**Crystals of two elements, calculated maximum atomic spin moments**

Listed are 11 crystals of two elements with their maximum atomic spin moments, as calculated with PBEsol in SIESTA. Structural relaxation preceded these calculations and was done with PBE. The mean atomic mass column follows directly from each formula and was not calculated.

| crystal | mean atomic mass (u) | max. spin moment of an atom (μB) |
|---|---|---|
| Ni3Pt2 (C2/m) | 113.2 | 0.8 |
| Cr4O5 (Cmcm) | 32.0 | 3.6 |
| FeNi (P3m1) | 57.3 | 2.5 |
| Fe3Pt (Cu3Au type) | 90.7 | 2.7 |
| HfFe2 (P6_3/mmc) | 96.7 | 1.8 |
| CoRu (R-3m) | 80.0 | 1.4 |
| TaCo2 (cubic Laves) | 99.6 | 0.4 |
| Ni5Cu (Cm) | 59.5 | 0.6 |
| Co4B3 (C2/c) | 38.3 | 0.3 |
| Co2Mo (cubic Laves) | 71.3 | 0.8 |
| Cu3O4 (Fd-3m) | 36.4 | 0.0 |

The maximum atomic spin moment ranges from 0.0 μB for Cu3O4 to 3.6 μB for Cr4O5. Across these crystals, the mean atomic mass gives no clear indication of the maximum atomic spin moment. The 3 crystals that contain iron have a mean maximum atomic spin moment of 2.3 μB, the others one of 1.0 μB.